# Calculated maximum atomic spin moment and volume per atom of crystals with the spinel structure

The table lists the maximum atomic spin moment and volume per atom of 9 crystals with the spinel structure, calculated with PBE in the unnamed code.

| crystal | max. spin moment of an atom (μB) | volume per atom (Å³) |
|---|---|---|
| CaMn2Se4 | 3.806 | 25.29 |
| MnIn2O4 | 3.991 | 13.56 |
| Mn2GeO4 | 4.087 | 11.48 |
| MnCr2S4 | 3.985 | 18.51 |
| Ti2GeO4 | 0.546 | 12.20 |
| Cu2SnO4 | 0.630 | 11.76 |
| Co2SiO4 | 2.531 | 9.70 |
| AlNi2O4 | 1.205 | 9.73 |
| CaNi2Se4 | 0.531 | 22.73 |

For these crystals, maximum atomic spin moment and volume per atom vary largely independently of one another. The 6 crystals that contain oxygen have a mean volume per atom of 11.40 Å³, compared with 22.18 Å³ for the rest. The largest volume per atom in the table belongs to CaMn2Se4 (25.29 Å³). The smallest belongs to Co2SiO4 (9.70 Å³).